### Crystals of space group Pmmm compared by net spin moment per atom and volume per atom

This table covers 13 crystals of space group Pmmm. Its columns hold the net spin moment per atom and volume per atom, which we obtain from PBEsol calculations in VASP 6.6.1.

```
crystal     net moment per atom (μB)  volume per atom (Å³)
Fe2CoAu                         1.71                 12.59
Fe2NiPt                         1.60                 12.16
Fe4Co4CO                        1.51                 10.25
FeCoPdRh                        1.37                 12.66
MnCoNi5Pt                       0.97                 11.26
CoNiPt2                         0.80                 12.87
CoNi8Pt3                        0.67                 11.66
MnGe3S4                         0.62                 18.37
Ni3Au                           0.42                 12.10
AlRhRu                          0.17                 16.34
Ti2VWO8                         0.12                 10.43
ZrHfTiNbO8                      0.03                 11.84
Mn2GaPt                         0.00                 13.54
```

In this table, the volume per atom and the net spin moment per atom show no clear relation. If we take the 3 crystals that contain oxygen, their volume per atom averages 10.84 Å³. The rest average 13.36 Å³. Compare Fe2NiPt and Ni3Au. Their volume per atom nearly matches (12.16 Å³, 12.10 Å³), while the net spin moment per atom clearly differs (1.60 μB, 0.42 μB). Such calculations say nothing about whether each crystal can be made. Some of the crystals listed exist only on paper.